Density, volume per atom and minimum direct gap computed for a set of crystals that contain hafnium

The table lists density, volume per atom and minimum direct gap for 11 crystals that contain hafnium, calculated with AM05 in SIESTA 5.4.2. The mean atomic mass is not a result of the calculations, but follows directly from the chemical formula.

```
crystal	structure	density (g/cm³)	volume per atom (Å³)	minimum direct gap (eV)	mean atomic mass (u)
HfO2	Pca2_1	10.62	11.0	4.514	70.2
HfGeO4	I4_1/a	8.45	10.3	4.060	52.5
KLaHf2O6	Amm2	7.61	13.8	3.627	63.1
Zr3HfO8	P-4m2	7.24	11.1	4.043	48.3
Zr3HfSe8	P1	6.61	22.7	0.660	90.3
ZrHfTiSiSe8	I-4	6.12	22.1	0.219	81.5
SrMgHfTiO6	F-43m	5.77	12.5	1.684	43.4
HfNb2GeO8	Cm	5.59	14.0	1.505	47.1
Zr2HfTiO8	C222	5.51	13.5	2.988	44.7
Zr3HfS8	P1	4.97	19.7	0.886	59.1
ZrHfS4	I-4m2	4.79	23.0	0.658	66.3
```

The minimum direct gap ranges from 0.219 eV for ZrHfTiSiSe8 to 4.514 eV for HfO2. Crystals with a larger minimum direct gap tend to have a smaller volume per atom, though not in every case. A departure from this pattern is seen for KLaHf2O6 and SrMgHfTiO6. Their minimum direct gaps are 3.627 eV and 1.684 eV, so KLaHf2O6 has the larger minimum direct gap, but the volumes per atom are 13.8 Å³ and 12.5 Å³, so the volume per atom of KLaHf2O6 is larger. Separating the table into crystals that contain oxygen and those that do not gives mean minimum direct gaps of 3.203 eV for the 7 in the first group and 0.606 eV for the rest.